Calculated work function, surface energy and mean nearest-neighbour distance for films with (111) faces

Calculations with r2SCAN in VASP gave the work function, surface energy and mean nearest-neighbour distance of the 9 films with (111) faces listed here.

| crystal | crystal structure | film | work function (eV) | surface energy (J/m²) | mean nearest-neighbour distance (Å) |
|---|---|---|---|---|---|
| Al2Cu(111) | antifluorite | 9.9 Å | 4.23 | 1.4 | 2.455 |
| CoSi2(111) | fluorite | 12.3 Å | 5.16 | 1.7 | 2.281 |
| Rh(111) | fcc | 4.4 Å | 5.19 | 2.2 | 2.624 |
| SrCa3(111) | Cu3Au type | 12.9 Å | 2.96 | 0.5 | 3.951 |
| TiNi3(111) | Cu3Au type | 8.2 Å | 4.96 | 2.4 | 2.461 |
| LuGa3(111) | Cu3Au type | 7.2 Å | 4.14 | 1.1 | 2.854 |
| Th3Na(111) | Cu3Au type | 8.6 Å | 3.50 | 0.9 | 3.450 |
| Ni3Ge(111) | Cu3Au type | 6.1 Å | 4.87 | 1.8 | 2.465 |
| Al(111) | fcc | 7.0 Å | 3.92 | 0.9 | 2.815 |

Of all entries, the mean nearest-neighbour distance of SrCa3(111) was largest (3.951 Å), and that of CoSi2(111) was smallest (2.281 Å). As a tendency, the mean nearest-neighbour distance was smaller for crystals with a larger work function. Rh(111) and Al2Cu(111) did not follow this tendency. Rh(111) had the larger work function of the two (5.19 eV against 4.23 eV), but its mean nearest-neighbour distance of 2.624 Å was larger than the 2.455 Å of Al2Cu(111).